Data for zinc vacancies: maximum shift of a host atom and outward shift of the neighbours

The table below lists the maximum shift of a host atom and outward shift of the neighbours of 9 zinc vacancies, as calculated with PBEsol in VASP.

| crystal | crystal structure | defect | max. shift of a host atom (Å) | mean outward shift of neighbours (Å) |
|---|---|---|---|---|
| MgZn5Te2S4 | P3m1 | Zn vacancy (site 4 of 5), cell of 35 atoms | 0.295 | -0.249 |
| MgZnCdS3 | P3m1 | Zn vacancy, cell of 23 atoms | 0.141 | 0.071 |
| Zn2SeS | R3m | Zn vacancy (next to 1 S and 3 Se), cell of 27 atoms | 0.221 | -0.182 |
| Zn2PBr | R3m | Zn vacancy (3-fold site), cell of 27 atoms | 0.232 | -0.230 |
| Zn3Cd3Se2S4 | P3m1 | Zn vacancy (site 3 of 3), cell of 35 atoms | 0.246 | -0.108 |
| ZnSe | zinc blende | Zn vacancy, cell of 31 atoms | 0.158 | -0.158 |
| KZnBi | P4/nmm | Zn vacancy, cell of 23 atoms | 0.130 | -0.066 |
| ZnO | rock salt | Zn vacancy, cell of 31 atoms | 0.143 | 0.143 |
| MgZn7O8 | Cm | Zn vacancy (site 1 of 5), cell of 31 atoms | 0.211 | 0.185 |

A larger outward shift of the neighbours tends to go with a smaller maximum shift of a host atom in this table. The Zn vacancy in MgZn7O8 and the Zn vacancy in KZnBi run against this tendency. Although the Zn vacancy in MgZn7O8 has the larger outward shift of the neighbours (0.185 Å, compared with -0.066 Å for the Zn vacancy in KZnBi), its maximum shift of a host atom of 0.211 Å is larger than the 0.130 Å of the Zn vacancy in KZnBi. Of the crystals listed, the Zn vacancy in MgZn5Te2S4 has the largest maximum shift of a host atom, at 0.295 Å, and the Zn vacancy in KZnBi the smallest, at 0.130 Å.